**Computed density and mean nearest-neighbour distance for crystals that contain tin**

This table collects rigid-ion Morse results for the density and mean nearest-neighbour distance of 8 crystals that contain tin. I performed the calculations with LAMMPS. The mean atomic mass in the table is not a result of the calculations but follows directly from each formula. The calculations say nothing about whether each of these crystals can be produced, and some have so far only been described on paper.

```
crystal	structure	density (g/cm³)	mean nearest-neighbour distance (Å)	mean atomic mass (u)
ZrSnO4	I4_1/a	6.72	2.02	45.7
BaSr3Sn4O12	Pmm2	6.52	2.19	53.4
Ge3SnO8	Cmmm	6.42	1.90	38.7
Sr7CaSn8O24	Pm-3m	6.16	2.20	49.7
BaSr2Ti2SnO9	P3m1	5.83	2.14	44.7
Zr3SnO8	C2/m	5.72	2.07	43.4
Mg2SiSn2O8	C2/m	4.86	1.90	34.0
Si3SnO8	P3	2.48	1.63	27.6
```

Sr7CaSn8O24 shows the largest mean nearest-neighbour distance in the table, 2.20 Å, while Si3SnO8 shows the smallest, 1.63 Å. As a rule, though not without exceptions, the crystals with a larger mean nearest-neighbour distance are also those whose mean atomic mass is higher. An exception: Sr7CaSn8O24 has a larger mean nearest-neighbour distance than BaSr3Sn4O12 (2.20 Å against 2.19 Å), yet its mean atomic mass of 49.7 u is lower than the 53.4 u of BaSr3Sn4O12.